The following table summarises the minimum direct gap and surface energy obtained so far for 8 films that contain titanium. Every value comes from a calculation with r2SCAN, run in the unnamed code.

```
crystal	crystal structure	film	minimum direct gap (eV)	surface energy (J/m²)
HfTiO4(001)	P2/c	7.7 Å	2.743	1.263
TiPdSi2(010)	Pmc2_1	4.8 Å	0.320	1.258
MgTiO3(0001)	R-3	4.6 Å	3.946	1.252
TiSiO4(100)	Cmmm	9.4 Å	1.059	0.988
TiO2(010)	Pbca	4.6 Å	3.866	0.901
LiLaTiO4(100)	P4/nmm	3.8 Å	4.019	0.834
ZrTiO4(100)	Pmma	3.9 Å	3.578	0.782
Li2TiF6(001)	P4_2/mnm	18.1 Å	5.141	0.311
```

On the whole, crystals with a higher surface energy tend to have a smaller minimum direct gap, although the trend is not without exceptions. Against this trend, MgTiO3(0001) combines a higher surface energy than ZrTiO4(100) (1.252 J/m² versus 0.782 J/m²) with a minimum direct gap that is larger (3.946 eV versus 3.578 eV). Among these crystals, HfTiO4(001) has the highest surface energy, at 1.263 J/m², while Li2TiF6(001) has the lowest, at 0.311 J/m².